Below are volume per atom and bulk modulus for 17 crystals of space group Pmmm. All values come from MACE-MPA-0 calculations run in MACE 0.3.16.

| crystal | volume per atom (Å³) | bulk modulus (GPa) |
|---|---|---|
| CoNiW2 | 13.24 | 294.70 |
| CoNiRu2 | 12.43 | 264.02 |
| Co3Pt3Mo2 | 13.76 | 252.25 |
| Co3Pd3Mo2 | 13.51 | 215.92 |
| HfTiNb2O8 | 12.07 | 207.73 |
| MnFeNi5Pt | 12.02 | 201.73 |
| Fe3Co3Pt2 | 12.75 | 196.92 |
| HfVIrWO8 | 11.84 | 195.01 |
| TiAlCoPt | 13.85 | 186.11 |
| YSc5N6 | 12.11 | 180.98 |
| KNaTaNbO6 | 12.98 | 174.20 |
| Ti2TaAl3 | 16.28 | 146.10 |
| Ti4Al3Ga | 16.00 | 124.38 |
| Hf3Al5 | 17.89 | 119.37 |
| BaSrGa4 | 27.71 | 35.69 |
| KMgHBr2 | 23.91 | 27.22 |
| CsKNa2Au4 | 29.14 | 17.56 |

No crystal in the table exceeds the bulk modulus of CoNiW2, 294.70 GPa, and none falls below that of CsKNa2Au4, 17.56 GPa. For most crystals, the larger the volume per atom, the lower the bulk modulus.

The trend does not always hold. CoNiW2 has a larger volume per atom than HfVIrWO8 (13.24 Å³ against 11.84 Å³), yet its bulk modulus is higher: 294.70 GPa compared with 195.01 GPa. The tendency likewise fails for Co3Pt3Mo2 and YSc5N6. With 13.76 Å³ against 12.11 Å³, Co3Pt3Mo2 has the larger volume per atom, while its bulk modulus (252.25 GPa) is higher than that of YSc5N6 (180.98 GPa). Averaged over the 3 crystals that contain potassium, the bulk modulus is 72.99 GPa. For the remaining crystals it is 187.21 GPa.